**Computed lattice parameter b, lattice parameter a, density and formation energy for crystals of space group I222 that contain sulfur**

Listed below are 6 crystals of space group I222 that contain sulfur together with their lattice parameter b, lattice parameter a, density and formation energy, as calculated with MACE-MPA-0 using MACE 0.3.16.

| crystal | b (Å) | a (Å) | density (g/cm³) | formation energy (eV/atom) |
|---|---|---|---|---|
| GaTlS2 | 7.6296 | 6.6227 | 5.673 | -0.331 |
| GaInS2 | 7.7497 | 6.4384 | 4.251 | -0.451 |
| K3NbAg6P2S12 | 8.7664 | 6.6582 | 3.744 | -0.559 |
| K3Nb2Ag6PS12 | 9.0557 | 6.6791 | 3.765 | -0.627 |
| Cs4MnCoS4 | 7.5943 | 6.2325 | 3.872 | -0.894 |
| Na4ZnCdS4 | 6.6625 | 6.4237 | 2.828 | -0.939 |

With 6.6791 Å, the lattice parameter a of K3Nb2Ag6PS12 is the largest in the table. That of Cs4MnCoS4, 6.2325 Å, is the smallest. The table shows a tendency for the lattice parameter a to be larger in crystals whose lattice parameter b is larger. The trend does not hold for GaInS2 and GaTlS2. Although the lattice parameter b of GaInS2 is larger, at 7.7497 Å compared with 7.6296 Å, its lattice parameter a is smaller: 6.4384 Å against 6.6227 Å.